The table covers 16 point defects in crystals that contain oxygen. For each one it lists the density of states near the Fermi level and substitution energy, as calculated in the unnamed code with r2SCAN.

<table>
<tr><th>crystal</th><th>crystal structure</th><th>defect</th><th>DOS within 0.4 eV of the Fermi level (states/eV per atom)</th><th>substitution energy (eV)</th></tr>
<tr><td>CdO</td><td>rock salt</td><td>Cu-doped, cell of 32 atoms</td><td>0.094</td><td>1.79</td></tr>
<tr><td>CaCuO2</td><td>P4/mmm</td><td>Ag-doped, cell of 32 atoms</td><td>0.241</td><td>6.71</td></tr>
<tr><td>CoPtO2</td><td>R-3m</td><td>Ni-doped, cell of 28 atoms</td><td>0.244</td><td>0.65</td></tr>
<tr><td>ReO3</td><td>P6_322</td><td>Nb-doped, +1.5% biaxial strain in the (0001) plane, cell of 24 atoms</td><td>0.248</td><td>-3.44</td></tr>
<tr><td>TiRuO4</td><td>Cmmm</td><td>In-doped, cell of 24 atoms</td><td>0.249</td><td>4.99</td></tr>
<tr><td>BaSrTa2O6</td><td>P4/mmm</td><td>Cl-doped, cell of 40 atoms</td><td>0.254</td><td>5.28</td></tr>
<tr><td>Hf2CO</td><td>R-3m</td><td>Ta-doped, cell of 28 atoms</td><td>0.270</td><td>1.43</td></tr>
<tr><td>CaCu2O3</td><td>Pmmn</td><td>N-doped, cell of 48 atoms</td><td>0.275</td><td>4.07</td></tr>
<tr><td>SrCuO2</td><td>P4/mmm</td><td>N-doped, cell of 32 atoms</td><td>0.302</td><td>4.70</td></tr>
<tr><td>NbO</td><td>Pm-3m</td><td>S-doped, cell of 24 atoms</td><td>0.382</td><td>4.19</td></tr>
<tr><td>Ti2O3</td><td>R-3c</td><td>Mn-doped, cell of 40 atoms</td><td>0.383</td><td>1.93</td></tr>
<tr><td>IrO2</td><td>rutile</td><td>Pt-doped, cell of 24 atoms</td><td>0.451</td><td>1.13</td></tr>
<tr><td>LiOsO3</td><td>R-3c</td><td>Na-doped, cell of 40 atoms</td><td>0.530</td><td>0.72</td></tr>
<tr><td>RuO2</td><td>P4_2/mnm</td><td>N-doped, cell of 24 atoms</td><td>0.566</td><td>2.57</td></tr>
<tr><td>BaRuO3</td><td>P6_3/mmc</td><td>S-doped, cell of 30 atoms</td><td>0.656</td><td>3.11</td></tr>
<tr><td>CsO2</td><td>I4/mmm</td><td>N-doped, −2% biaxial strain in the (001) plane, cell of 24 atoms</td><td>1.295</td><td>1.14</td></tr>
</table>

Of all the crystals listed, N-doped CsO2 has the highest density of states near the Fermi level (1.295 states/eV per atom) and Cu-doped CdO the lowest (0.094 states/eV per atom). For this set of crystals, density of states near the Fermi level and substitution energy appear to be unrelated. The density of states near the Fermi level hardly differs between Ag-doped CaCuO2 (0.241 states/eV per atom) and Ni-doped CoPtO2 (0.244 states/eV per atom). The substitution energy, on the other hand, does: 6.71 eV against 0.65 eV. For the defects, two conventions apply: they are neutral, and their energies are for exchange of atoms with the pure elements.